**Elemental crystals: density and volume per atom**

This table gathers the density and volume per atom of 13 elemental crystals, all computed at the PBE level with VASP 6.6.1.

```
crystal  structure  density (g/cm³)  volume per atom (Å³)
Cr           Pm-3n            7.386                 11.69
Sb             R32            5.917                 34.17
Rb            C2/c            1.529                 92.81
Ge          P6_122            5.121                 23.55
Rb           P-6m2            1.555                 91.27
Cr        I4_1/amd            7.008                 12.32
Ni           Pm-3n            8.757                 11.13
Cs           Pm-3m            1.724                127.99
Br            Fmmm            2.901                 45.73
Ti          P2_1/m            4.574                 17.38
La          P4/mmm            6.289                 36.68
Mg             fcc            1.748                 23.09
P           P6_522            3.084                 16.68
```

Crystals with a larger volume per atom tend, on the whole, to have a lower density. One departure from the rule concerns La and P. Although La has the larger volume per atom (36.68 Å³, compared with 16.68 Å³), its density of 6.289 g/cm³ is higher than the 3.084 g/cm³ of P. The atoms of La take up more room than those of P, yet La is the denser crystal. The reason is its higher mean atomic mass, 138.9 u compared with 31.0 u. Ge and Mg have nearly the same volume per atom, 23.55 Å³ and 23.09 Å³, but clearly different densities: 5.121 g/cm³ and 1.748 g/cm³.